Results for point defects in crystals that contain selenium: substitution energy and distance to the site's neighbours

Calculations with PET-OMat-S, run in UPET, provide the substitution energy and distance to the site's neighbours of the 10 point defects in crystals that contain selenium below.

| crystal | crystal structure | defect | substitution energy (eV) | mean distance to neighbours (Å) |
|---|---|---|---|---|
| Cr2CdSe4 | spinel | Ti-doped, cell of 28 atoms | −1.2 | 2.602 |
| CdSe | wurtzite | Te-doped, cell of 36 atoms | 0.4 | 2.824 |
| ScBiSb2Se6 | – | Cd-doped, sheet, cell of 40 atoms | 3.1 | 3.229 |
| AgSnSe2 | R-3m | S-doped, cell of 28 atoms | 0.1 | 2.798 |
| Sn2SeS3 | Imm2 | P-doped, cell of 24 atoms | 1.6 | 2.614 |
| BiSb3Te4Se2 | – | Sn-doped, sheet, cell of 20 atoms | −0.2 | 3.057 |
| PbSe | rock salt | Gd-doped, cell of 32 atoms | −3.0 | 2.967 |
| MgCdSeS | P3m1 | In-doped, cell of 36 atoms | 0.7 | 2.578 |
| GeSe | – | S-doped, sheet, cell of 36 atoms | 0.0 | 2.476 |
| Sb2TeSe2 | – | As-doped, sheet, cell of 35 atoms | 0.8 | 2.977 |

Knowing the substitution energy of a crystal here says little about its distance to the site's neighbours. The mean distance to the site's neighbours is 3.088 Å for the 3 crystals that contain antimony and 2.694 Å for all other entries. The distance to the site's neighbours ranges from 2.476 Å for S-doped GeSe to 3.229 Å for Cd-doped ScBiSb2Se6.

The defects considered are neutral. Their energies take the pure elements as the reservoir for exchanged atoms.